Refractive index at 589 nm and transverse speed of sound for a set of crystals of space group I-42d

For 9 crystals of space group I-42d, refractive index at 589 nm and transverse speed of sound were calculated with PBEsol using VASP. The results are given below.

| crystal | refractive index at 589 nm | transverse speed of sound (km/s) |
|---|---|---|
| CdSiAs2 | 4.66 | 2.5 |
| ZnSnP2 | 4.43 | 3.0 |
| ScCuS2 | 4.03 | 1.8 |
| AgGaS2 | 3.11 | 2.1 |
| CuAsN2 | 3.10 | 3.3 |
| AlAgSe2 | 3.08 | 1.9 |
| AlCuS2 | 3.02 | 3.2 |
| CuInS2 | 2.95 | 2.3 |
| Zn2GeO4 | 2.19 | 2.7 |

Of all entries, CdSiAs2 shows the highest refractive index at 589 nm (4.66) and Zn2GeO4 the lowest (2.19). No clear relation between transverse speed of sound and refractive index at 589 nm is seen in this table.